All values in the table were calculated with MACE-MPA-0 using MACE. They cover the elastic constant C13 and bulk modulus of 11 crystals that contain germanium.

| crystal | C13 (GPa) | bulk modulus (GPa) |
|---|---|---|
| SiGe3 (P-4m2) | 56 | 76 |
| TiRu2Ge (P4/mmm) | 160 | 248 |
| ZnGeCl6 (R-3) | 18 | 20 |
| Zr2GeSnO8 (I-42m) | 127 | 205 |
| HfGeO4 (I-4m2) | 128 | 168 |
| Al2GeSnO6 (R3) | 66 | 146 |
| Mg2GeO4 (I-42d) | 77 | 95 |
| Ni3Si2Ge (Pmm2) | 119 | 167 |
| CuGeSe3 (R3c) | 46 | 59 |
| W2Si3Ge (I4_1md) | 137 | 270 |
| ZrHfSiGeS8 (I-4) | 65 | 92 |

The highest elastic constant C13 belongs to TiRu2Ge and the lowest elastic constant C13 to ZnGeCl6. Where the bulk modulus is higher, the elastic constant C13 is usually higher too. The trend does not hold for Zr2GeSnO8 compared with HfGeO4. With a bulk modulus of 205 GPa against 168 GPa, Zr2GeSnO8 still has the lower elastic constant C13, 127 GPa against 128 GPa.